Elastic constant C11 and elastic constant C12, calculated for crystals of two elements

The table lists the elastic constant C11 and elastic constant C12 of 11 crystals of two elements, calculated with MACE-MPA-0 in MACE. The mean atomic mass is fixed by the formula and does not depend on the calculations.

```
crystal    structure  C11 (GPa)  C12 (GPa)  mean atomic mass (u)
LiMg       CsCl type         32      20.13                  15.6
GaAs        wurtzite        111      50.29                  72.3
Cd6Mo          Fm-3m        109      60.62                 110.1
MnCd       CsCl type         75      78.44                  83.7
InRh       CsCl type        173     127.14                 108.9
Nb7W           Im-3m        302     137.38                 104.3
Ta3Cr5        P4/mmm        418     142.38                 100.4
Nb3W          P4/mmm        347     147.48                 115.6
SiC      zinc blende        341     155.29                  20.0
V6Mo             R-3        239     167.00                  57.4
CuIr           P-3m1        427     195.05                 127.9
```

The elastic constant C12 of CuIr is the highest in the table, at 195.05 GPa, and that of LiMg the lowest, at 20.13 GPa. As a tendency, a higher elastic constant C11 goes with a higher elastic constant C12. Ta3Cr5 and V6Mo run against this: Ta3Cr5 has the higher elastic constant C11 (418 GPa against 239 GPa), yet its elastic constant C12 is lower, 142.38 GPa against 167.00 GPa.